### Films that contain scandium: mean nearest-neighbour distance and surface energy

The following table contains the mean nearest-neighbour distance and surface energy of 9 films that contain scandium. None of the values are measured. They were obtained from calculations with r2SCAN in VASP 6.6.1.

| crystal | crystal structure | film | mean nearest-neighbour distance (Å) | surface energy (J/m²) |
|---|---|---|---|---|
| ScSn3(0001) | P6_3/mmc | 8.4 Å | 3.0575 | 0.4 |
| Sc2GeTe4(100) | I-4m2 | 5.8 Å | 2.7772 | 0.2 |
| YScInN3(010) | Imm2 | 7.0 Å | 2.2930 | 1.1 |
| Sc2O3(0001) | P-3m1 | 5.5 Å | 2.1240 | 0.6 |
| Sc2AlIn3N6(010) | C2/m | 4.8 Å | 2.1234 | 2.2 |
| Sc2CO(10-10) | R-3m | 3.7 Å | 2.0930 | 2.4 |
| ScInN2(010) | Pmc2_1 | 12.2 Å | 2.0850 | 1.4 |
| YScO3(010) | P2_1/m | 3.7 Å | 2.0542 | 1.1 |
| ScGaN2(10-10) | R-3m | 5.4 Å | 1.9311 | 1.6 |

Of all the entries, Sc2GeTe4(100) shows the lowest surface energy and Sc2CO(10-10) the highest, with values of 0.2 J/m² and 2.4 J/m² respectively. The surface energy and the mean nearest-neighbour distance tend to move in opposite directions: most crystals with a higher surface energy have a smaller mean nearest-neighbour distance. Not every pair follows this rule. With 2.2 J/m² against 1.1 J/m², Sc2AlIn3N6(010) has a higher surface energy than YScO3(010), but its mean nearest-neighbour distance is larger: 2.1234 Å compared with 2.0542 Å.